### Sheets that contain bismuth: minimum direct gap and ionisation energy

This page collects calculated values of minimum direct gap and ionisation energy for 8 sheets that contain bismuth. All calculations were carried out in VASP 6.6.1 with PBE+D3. Structural relaxation was carried out beforehand with PBE+D3(BJ), and the resulting structures were used without further change.

| crystal | form | minimum direct gap (eV) | ionisation energy (eV) |
|---|---|---|---|
| BiSbTe2Se | 3 layers | 0.319 | 4.84 |
| Bi2Te3 | 2 layers | 0.588 | 4.98 |
| Bi4Te3S3 | single layer | 0.771 | 5.45 |
| BiSb3Te4Se2 | single layer | 0.992 | 4.96 |
| BiSbTe3 | single layer | 1.041 | 5.11 |
| Bi3SbTe6 | single layer | 1.167 | 5.19 |
| Bi2Te2Se | single layer | 1.243 | 5.35 |
| Bi4BrCl3O4 | 2 layers | 2.565 | 7.32 |

There is a general tendency for the minimum direct gap to increase along with the ionisation energy, with some departures from it. Bi4Te3S3 and BiSbTe3 run counter to this tendency. Bi4Te3S3 has the higher ionisation energy of the two, 5.45 eV against 5.11 eV, but a smaller minimum direct gap, 0.771 eV against 1.041 eV.

A mean ionisation energy of 5.03 eV is found for the 4 crystals that contain antimony, against 5.78 eV for all other entries. Of all entries, Bi4BrCl3O4 shows the highest ionisation energy (7.32 eV). At the other end stands BiSbTe2Se, with 4.84 eV.